Progress table: volume per atom and density of crystals of space group P3m1

The table below lists the volume per atom and density I have calculated so far for 7 crystals of space group P3m1, using PBE in VASP 6.6.1. The column of mean atomic mass is derived from the formula of each crystal rather than calculated.

```
crystal    volume per atom (Å³)  mean atomic mass (u)  density (g/cm³)
NaB4                      10.91                  13.2            2.017
B2P3                      12.56                  22.9            3.029
Al6N                      15.42                  25.1            2.706
Si2Ge                     20.26                  42.9            3.519
GaIn2P3                   24.58                  65.4            4.417
BaPtPbSe3                 27.50                 129.4            7.815
Mg3CdTe4                  34.96                  87.0            4.131
```

I see a general tendency for a larger volume per atom to go with a higher mean atomic mass. I note an exception in Mg3CdTe4 compared with BaPtPbSe3: its volume per atom is larger (34.96 Å³ versus 27.50 Å³), while its mean atomic mass is lower (87.0 u versus 129.4 u).